**Calculated band gap, formation energy and effective hole mass for crystals that contain lanthanum**

This table holds calculated band gap, formation energy and effective hole mass for 7 crystals that contain lanthanum. The method is PBE, and the program is SIESTA 5.4.2. The mean atomic mass is not a calculated result. It follows from the formula.

```
crystal    structure  band gap (eV)  formation energy (eV/atom)  hole mass (mₑ)  mean atomic mass (u)
NaLaHf2O6      I-42m          3.871                     -3.2946            1.22                 61.49
LaTaPb2O6       C2/m          1.889                     -2.3374            0.88                 83.03
LaTaPb2O6       Amm2          2.466                     -2.3623            1.00                 83.03
La2Se2S        P-6m2          1.149                     -1.8552            0.41                 93.56
BaLa3As3S      P-6m2          0.724                     -1.4688            0.34                101.36
La4Te3N2        Pnnm          0.641                     -1.6290            0.70                107.38
BaLa3Sb3S      P-6m2          0.420                     -1.2584            0.28                118.93
```

- Crystals with a higher mean atomic mass mostly have a smaller band gap.
- The band gap ranges from 0.420 eV for BaLa3Sb3S up to 3.871 eV for NaLaHf2O6.
- Mean band gap: 2.742 eV for the 3 crystals that contain oxygen, 0.734 eV for all others.